### Calculated band gaps for crystals that contain aluminium

The band gaps given below for 9 crystals that contain aluminium come from calculations with mBJ in VASP 6.6.1. The geometries used here come from earlier relaxations with r2SCAN. Unlike the other columns, the mean atomic mass comes straight from the chemical formula and was not calculated.

| crystal | mean atomic mass (u) | band gap (eV) |
|---|---|---|
| AlIn4SbAs4 (Cm) | 90.77 | 0.772 |
| InAlSb2 (P3m1) | 96.33 | 0.981 |
| AlInAs2 (I-42d) | 72.91 | 1.651 |
| YSc3Al2N6 (Pm) | 30.15 | 1.878 |
| LaSc5Al2O12 (Cm) | 30.48 | 4.971 |
| NaMgAlO3 (C2/c) | 20.38 | 4.972 |
| Y3AlO6 (Cmc2_1) | 38.97 | 6.033 |
| LuAlO3 (R3c) | 49.99 | 7.321 |
| Al2O3 (Ia-3) | 20.39 | 7.403 |

The band gap tends to run against the mean atomic mass, being smaller for most crystals whose mean atomic mass is higher. A counterexample is LuAlO3, whose mean atomic mass (49.99 u) is higher than that of YSc3Al2N6 (30.15 u) but whose band gap (7.321 eV) is larger than the value for YSc3Al2N6 (1.878 eV).